Gathered in the table are 10 crystals of three elements, together with their density and volume per atom as calculated with UPET 0.3.1 using PET-OMAD-S. Only the mean atomic mass is independent of the calculations, being determined by the formula alone.

| crystal | structure | density (g/cm³) | mean atomic mass (u) | volume per atom (Å³) |
|---|---|---|---|---|
| Zn3Ag3Ge2 | Pmm2 | 8.579 | 83.1 | 16.09 |
| K2Ba3Ca3 | R3m | 2.365 | 76.3 | 53.58 |
| NaBiS2 | P4/mmm | 5.511 | 74.0 | 22.31 |
| TaNb2N3 | P-62m | 10.832 | 68.1 | 10.44 |
| Ni3Cu3Sn2 | P-6m2 | 9.630 | 75.5 | 13.02 |
| NiIrSi2 | Pmm2 | 10.249 | 76.8 | 12.44 |
| Au4S3O3 | C2 | 9.281 | 93.2 | 16.68 |
| K2WCl6 | Fm-3m | 3.483 | 52.7 | 25.15 |
| ZrSi5Ge6 | Pmm2 | 4.125 | 55.6 | 22.39 |
| Hf2CN | P-3m1 | 13.409 | 95.7 | 11.86 |

On the whole, the density and the volume per atom move in opposite directions: where the density is higher, the volume per atom is usually smaller. A counterexample is provided by Au4S3O3, whose density is higher than that of Zn3Ag3Ge2 (9.281 g/cm³ against 8.579 g/cm³) while its volume per atom is larger (16.68 Å³ against 16.09 Å³). The larger volume per atom of Au4S3O3 is more than offset by the heavier atoms it contains, with a mean mass of 93.2 u compared with 83.1 u for Zn3Ag3Ge2, and this is why Au4S3O3 is the denser of the two.